Below are 7 zinc-doped crystals. Their distance to the site's neighbours and substitution energy were calculated using MACE-MPA-0 as implemented in MACE.

| crystal | crystal structure | defect | mean distance to neighbours (Å) | substitution energy (eV) |
|---|---|---|---|---|
| Al | fcc | Zn-doped, cell of 36 atoms | 2.845 | 0.110 |
| MgTiBi2S6 | R3 | Zn-doped, cell of 30 atoms | 2.594 | 0.312 |
| GaInAsP | P3m1 | Zn-doped, cell of 36 atoms | 2.505 | 0.324 |
| Al3Ga3AsP5 | Cm | Zn-doped, cell of 24 atoms | 2.398 | 0.776 |
| Sc2CdS4 | I-4 | Zn-doped, cell of 35 atoms | 2.387 | 3.063 |
| YScGaN3 | P3m1 | Zn-doped, cell of 24 atoms | 2.271 | 0.659 |
| AlGa2InO6 | R3 | Zn-doped, cell of 40 atoms | 2.184 | 1.124 |

The distance to the site's neighbours generally runs against the substitution energy: where one is higher, the other is usually smaller. The tendency does not hold for Zn-doped Al3Ga3AsP5 against Zn-doped YScGaN3: the substitution energy is higher for Zn-doped Al3Ga3AsP5 (0.776 eV against 0.659 eV), whereas its distance to the site's neighbours is larger (2.398 Å against 2.271 Å). All defects are neutral, with energies given for atoms exchanged with the pure elements.